Below are 9 films with (100) faces with their ionisation energy, electron affinity and band gap. Each value was computed in CP2K at the PBE+D3(BJ) level. Relaxation of the structures preceded these runs and used r2SCAN.

```
crystal,crystal structure,film,ionisation energy (eV),electron affinity (eV),band gap (eV)
SrBiClO2(100),Cmcm,11.4 Å,5.8,4.314,1.5
Al4GaP5(100),Imm2,7.8 Å,5.7,4.223,1.5
Mg2Ge3O8(100),C2/m,14.6 Å,5.4,2.308,3.1
AlGa2N3(100),Imm2,4.7 Å,5.3,3.998,1.3
GaAlN2(100),P-4m2,4.7 Å,5.3,3.913,1.4
AlGa4As5(100),Imm2,6.0 Å,5.0,4.622,0.3
AlGa2Sb2As(100),Imm2,4.3 Å,4.9,4.084,0.9
BaCdPF(100),P4/nmm,6.6 Å,3.6,2.748,0.9
Ca4P2O(100),I4/mmm,11.3 Å,2.9,2.635,0.2
```

Of all entries, SrBiClO2(100) shows the highest ionisation energy, 5.8 eV. At the other end is Ca4P2O(100), with 2.9 eV. In most cases, where the band gap is larger, the ionisation energy is higher. Mg2Ge3O8(100) goes against this. Its band gap is larger than that of SrBiClO2(100) (3.1 eV against 1.5 eV). Yet its ionisation energy is lower (5.4 eV against 5.8 eV). Mean ionisation energy: 4.1 eV for the 3 crystals that contain phosphorus, 5.3 eV for the others.